Calculations with r2SCAN in VASP 6.6.1 supplied the ionisation energy, band gap, surface energy and electron affinity shown below for 15 films with (11-20) faces.

```
crystal             crystal structure    film  ionisation energy (eV)  band gap (eV)  surface energy (J/m²)  electron affinity (eV)
CaSb2O6(11-20)                  P-31m   5.3 Å                   7.204            2.8                   1.32                     4.4
Al2O3(11-20)                      R3m   4.5 Å                   6.650            3.6                   1.69                     3.1
Cd5SeS4(11-20)                    R3m   8.3 Å                   6.191            2.0                   0.42                     4.2
Zn2TeSe(11-20)                   P3m1   4.2 Å                   6.041            3.2                   0.24                     2.8
MgS2(11-20)                      R-3m   3.9 Å                   5.906            2.1                   0.53                     3.8
B3AsP2(11-20)                    P3m1   6.5 Å                   5.807            0.8                   1.83                     5.0
HgCdTe2(11-20)                   P3m1  11.5 Å                   5.378            1.2                   0.18                     4.1
Ga2In3As3P2(11-20)                R3m   8.2 Å                   5.298            1.5                   0.59                     3.8
ScAl2InN4(11-20)                 P3m1   6.6 Å                   4.994            1.9                   1.54                     3.1
AlIn2Sb3(11-20)                  P3m1   9.1 Å                   4.910            1.1                   0.47                     3.8
ScInN2(11-20)                    P3m1   3.6 Å                   4.606            1.8                   1.48                     2.8
SrCuSb(11-20)                P6_3/mmc   6.7 Å                   3.926            0.6                   0.88                     3.3
HfSiC2(11-20)                     R3m   5.0 Å                   3.769            0.2                   1.94                     3.5
ZrSiC2(11-20)                     R3m   8.2 Å                   3.699            0.9                   1.38                     2.8
Rb2PdC2(11-20)                  P-3m1  10.7 Å                   2.263            1.3                   0.34                     0.9
```

Crystals with a higher ionisation energy tend to have a larger band gap as well, although the relation is not strict. The tendency does not hold for B3AsP2(11-20) and ScInN2(11-20). With an ionisation energy of 5.807 eV, B3AsP2(11-20) exceeds ScInN2(11-20) (4.606 eV), while its band gap of 0.8 eV is smaller than the 1.8 eV of ScInN2(11-20). SrCuSb(11-20) and Rb2PdC2(11-20) also depart from the tendency: SrCuSb(11-20) has the higher ionisation energy (3.926 eV against 2.263 eV), yet its band gap of 0.6 eV is smaller than the 1.3 eV of Rb2PdC2(11-20).